Calculations with PBEsol in the unnamed code gave maximum zone-centre phonon frequency without LO shift, minimum optical phonon frequency and volume per atom for 16 crystals that contain thallium. The results are listed below.

| crystal | max. phonon at Γ, no LO shift (cm⁻¹) | min. optical phonon at Γ (cm⁻¹) | volume per atom (Å³) |
|---|---|---|---|
| NaTlSn2I6 (P4/mmm) | 122 | -79 | 45.4 |
| TlCuTe2 (I-42d) | 183 | 37 | 30.6 |
| VTl2CS (P-6m2) | 471 | 35 | 19.4 |
| Ba2TlRuO6 (Fm-3m) | 716 | -147 | 14.3 |
| TlAuTe2 (I-4m2) | 138 | 40 | 28.6 |
| LuTlTe2 (I4/mcm) | 158 | 28 | 32.4 |
| ScTlSe2 (R-3m) | 264 | 49 | 25.0 |
| Tl2CuAuO2 (C2/m) | 621 | 42 | 21.3 |
| ZnTlAsSe (R3m) | 219 | 36 | 26.5 |
| GaTlSe2 (R-3m) | 196 | 45 | 23.6 |
| Tl2BC2 (I4/mmm) | 1429 | 56 | 14.9 |
| Ba3Tl2O6 (I4/mmm) | 515 | -49 | 18.1 |
| Na2TlAgO2 (I4mm) | 533 | 40 | 17.3 |
| TlCuSe2 (I-42d) | 203 | 44 | 25.1 |
| TlBiO3 (Pbcm) | 661 | -171 | 17.3 |
| Tl3BiSe3 (R3m) | 164 | 30 | 29.5 |

A larger volume per atom mostly goes with a lower maximum zone-centre phonon frequency without LO shift. Compare TlCuTe2 and TlAuTe2. For TlCuTe2, the volume per atom is 30.6 Å³, for TlAuTe2 it is 28.6 Å³. So the volume per atom of TlCuTe2 is larger. But the maximum zone-centre phonon frequency without LO shift of TlCuTe2, 183 cm⁻¹, is higher than that of TlAuTe2, 138 cm⁻¹. NaTlSn2I6 has the largest volume per atom in the table, 45.4 Å³. The smallest volume per atom belongs to Ba2TlRuO6, with 14.3 Å³. Negative entries in the phonon table are imaginary frequencies. They mean the structure cannot remain stable in the form used here. The calculations say nothing about whether each crystal can be made. Some of them exist only on paper.